# Calculated maximum atomic spin moments of crystals that contain sulfur

For 10 crystals that contain sulfur we have calculated the maximum atomic spin moments with revPBE, using GPAW 26.7.0, and the results are collected in the following table. A word on the structures: they were relaxed with PBE+D3(BJ) before the calculations reported here. One column stands apart: the mean atomic mass is fixed by the formula and is not a result of the calculations.

```
crystal            max. spin moment of an atom (μB)  mean atomic mass (u)
V2Mo2SeS7 (Pm)                                  0.7                  49.8
VSnSeS3 (P2_1/m)                                0.9                  57.5
NbReMo2S8 (P-6m2)                               0.3                  60.6
TiMoTeS3 (P3m1)                                 0.2                  61.3
ReMo2SnS8 (P-6m2)                               0.3                  62.8
VReSeS3 (P3m1)                                  0.5                  68.7
VSn2Se3S3 (P3m1)                                1.3                  69.1
VWSe2S2 (P-6m2)                                 0.7                  76.1
VReSe2S2 (P-6m2)                                0.6                  76.5
Re2TeS3 (P3m1)                                  0.0                  99.4
```

Between the maximum atomic spin moment and the mean atomic mass no clear relation can be seen in this table. The largest maximum atomic spin moment in the table belongs to VSn2Se3S3 (1.3 μB), the smallest to Re2TeS3 (0.0 μB). If we separate the 6 crystals that contain selenium from the rest, the mean maximum atomic spin moment is 0.8 μB in the first group and 0.2 μB in the second.